Calculated mean nearest-neighbour distance, formation energy and density of crystals of space group R-3m that contain oxygen

The table lists the mean nearest-neighbour distance, formation energy and density of 11 crystals of space group R-3m that contain oxygen, calculated with r2SCAN+rVV10 in the unnamed code.

```
crystal     mean nearest-neighbour distance (Å)  formation energy (eV/atom)  density (g/cm³)
Mg3ZnO4                                  2.0985                     −2.6650            4.500
Cs2Ge2O3                                 2.2350                     −1.5569            4.747
Cs2Sn2O3                                 2.3735                     −1.6166            5.161
Li2Pd3SeO8                               1.8956                     −0.8759            5.684
Li2Pd3TeO8                               1.9591                     −1.0148            5.925
Cs2Pb2O3                                 2.4557                     −1.4211            6.552
BaPbO2                                   2.2965                     −1.6153            6.606
Zn2Sn3O5                                 2.3018                     −1.0085            7.188
CoPdO2                                   1.9139                     −1.1219            8.089
PdRuO2                                   2.0172                     −0.7246            8.774
PdIrO2                                   2.0143                     −0.5174           11.016
```

The density and the formation energy tend to rise together: where the density is higher, the formation energy is usually higher. Compare BaPbO2 and Li2Pd3SeO8: the density of BaPbO2 is higher (6.606 g/cm³ against 5.684 g/cm³), while its formation energy of −1.6153 eV/atom is lower than the −0.8759 eV/atom of Li2Pd3SeO8. Replacing the element by the next one down its group changes the formation energy in both directions: Cs2Ge2O3 −1.5569 eV/atom, Cs2Sn2O3 −1.6166 eV/atom, Cs2Pb2O3 −1.4211 eV/atom.